Calculated mean nearest-neighbour distance, Grüneisen parameter and heat capacity at 300 K for a set of crystals that contain antimony

Listed below are 8 crystals that contain antimony together with their mean nearest-neighbour distance, Grüneisen parameter and heat capacity at 300 K. These quantities were computed with PET-OMAD-S, and the calculations were run in UPET 0.3.1.

| crystal | structure | mean nearest-neighbour distance (Å) | Grüneisen parameter at 300 K | isobaric heat capacity at 300 K (J/(K·mol of atoms)) |
|---|---|---|---|---|
| SrSb2O6 | P-31m | 2.0676 | 0.615 | 19 |
| BSb | zinc blende | 2.2617 | 0.806 | 19 |
| AlBSb2 | R3m | 2.3771 | 0.462 | 21 |
| Mg6SbAs3 | Cm | 2.6770 | 1.809 | 24 |
| MgPdSb | half-Heusler | 2.7135 | 1.800 | 24 |
| K4Mg4SbP3 | I4mm | 2.9091 | 1.260 | 24 |
| AgSbTe2 | R-3m | 2.9676 | 2.866 | 26 |
| La4SbP3 | Pm-3m | 3.0647 | 1.860 | 25 |

As a rule, though with some deviations, the crystals whose mean nearest-neighbour distance is larger are also those whose heat capacity at 300 K is higher. One deviation concerns La4SbP3 and AgSbTe2. The mean nearest-neighbour distance is larger for La4SbP3, at 3.0647 Å against 2.9676 Å, but the heat capacity at 300 K of La4SbP3, 25 J/(K·mol of atoms), is lower than that of AgSbTe2, 26 J/(K·mol of atoms). Of all the entries, La4SbP3 shows the largest mean nearest-neighbour distance (3.0647 Å), while SrSb2O6 shows the smallest mean nearest-neighbour distance (2.0676 Å).